I've put the density and volume per atom of 12 crystals that contain gold into the table below. The figures come from r2SCAN calculations run in VASP 6.6.1. The mean atomic mass isn't a calculated result, of course: it follows directly from the formula.

| crystal | density (g/cm³) | volume per atom (Å³) | mean atomic mass (u) |
|---|---|---|---|
| CuAu3 (Cu3Au type) | 16.8 | 16.1 | 164 |
| AuPd2 (Cm) | 14.4 | 15.7 | 137 |
| AuPd2 (P-3m1) | 14.4 | 15.7 | 137 |
| BeAu (P2_13) | 13.3 | 12.9 | 103 |
| Al3Au5 (R-3m) | 13.3 | 16.7 | 133 |
| AuSb (CsCl type) | 11.9 | 22.3 | 159 |
| AlAu (CsCl type) | 11.6 | 16.0 | 112 |
| Al2CdAu4 (I-4) | 10.4 | 21.7 | 136 |
| YAu (Cmcm) | 10.0 | 23.8 | 143 |
| Zr2Au (I4/mmm) | 10.0 | 21.1 | 126 |
| Au2S (Pn-3m) | 9.6 | 24.5 | 142 |
| VAu (zinc blende) | 8.6 | 24.0 | 124 |

Au2S has the largest volume per atom in the table, at 24.5 Å³, and BeAu the smallest, at 12.9 Å³. There is a general tendency for the density to be lower where the volume per atom is larger.

Take CuAu3 and BeAu, which do not fit: the volume per atom of CuAu3 is larger (16.1 Å³, against 12.9 Å³ for BeAu), whilst its density is higher (16.8 g/cm³, against 13.3 g/cm³). The higher density of CuAu3 despite its larger volume per atom comes down to atomic mass. Its atoms average 164 u, while those of BeAu average 103 u. Likewise, Al3Au5 has a volume per atom of 16.7 Å³ and AlAu one of 16.0 Å³, so the volume per atom of Al3Au5 is larger. Even so, the density of Al3Au5 (13.3 g/cm³) is higher than that of AlAu (11.6 g/cm³). Al3Au5 takes up more room per atom than AlAu and yet is denser. That is entirely down to its heavier atoms, with a mean atomic mass of 133 u against 112 u. With a volume per atom of 16.1 Å³, CuAu3 is very close to AlAu at 16.0 Å³. Their density is another matter, at 16.8 g/cm³ and 11.6 g/cm³ respectively.